**A table of transverse speed of sound and estimated Vickers hardness for crystals that contain phosphorus**

For 9 crystals that contain phosphorus, the transverse speed of sound and estimated Vickers hardness given below were calculated with PET-OMAD-S+D3(BJ) in UPET.

```
crystal     structure  transverse speed of sound (km/s)  estimated Vickers hardness (GPa)
In2AsP          P-4m2                              2.28                              4.20
Al3In5P4N4       P3m1                              2.68                              5.27
Ga5As4P           R3m                              2.73                              5.89
Al5In2As6P         Cm                              2.75                              4.94
Ga3In2P5          R3m                              2.83                              5.51
Al5InP6          P3m1                              3.69                              5.98
Al5GaP4N2          Cm                              4.12                              7.84
Al2B2AsP3        Amm2                              4.21                              8.57
B5SbAs2P2       I-4m2                              4.67                             16.08
```

B5SbAs2P2 has the highest transverse speed of sound in the table, at 4.67 km/s, and In2AsP the lowest, at 2.28 km/s. Ordered by transverse speed of sound, the crystals fall roughly into the same order of estimated Vickers hardness. Al5In2As6P is an exception: its transverse speed of sound is higher than that of Al3In5P4N4 (2.75 km/s against 2.68 km/s), yet its estimated Vickers hardness is lower (4.94 GPa against 5.27 GPa).